**Calculated band gap and effective hole mass for crystals that contain aluminium**

The table lists the band gap and effective hole mass of 11 crystals that contain aluminium, calculated with mBJ in VASP. Crystal structures come from a prior relaxation with PBE. Mean atomic masses are taken from the formula and were not calculated.

```
crystal,structure,mean atomic mass (u),band gap (eV),hole mass (mₑ)
AlGa6Sb2As5,Cm,76.0,0.76,0.157
Al3SbAs2,P3m1,58.8,1.31,0.286
Y2ScAlN4,I4/mmm,38.2,1.41,0.425
YAlN2,R-3m,36.0,1.64,0.540
Sc5AlN6,R3,28.0,1.80,0.469
Al5As2P3,I-4m2,37.8,2.22,0.417
AlAuS2,P6_3/mmc,72.0,2.50,1.681
LaAl2BiO6,P4/nbm,49.8,3.79,1.181
ScAl2BiO6,R3,40.4,3.95,1.797
LuTa2AlO8,P2,57.7,4.91,2.342
AlN,wurtzite,20.5,5.21,0.746
```

AlN has the largest band gap in the table (5.21 eV), and AlGa6Sb2As5 has the smallest (0.76 eV). As a rule, a larger effective hole mass goes with a larger band gap in this table.

YAlN2 runs against this: its effective hole mass is larger than that of Al5As2P3 (0.540 mₑ against 0.417 mₑ), but its band gap is smaller (1.64 eV against 2.22 eV). The tendency also fails for AlAuS2 and AlN. Although the effective hole mass of AlAuS2 is larger (1.681 mₑ against 0.746 mₑ), its band gap is smaller (2.50 eV against 5.21 eV for AlN). The 3 crystals that contain oxygen have a mean band gap of 4.22 eV, the others one of 2.11 eV.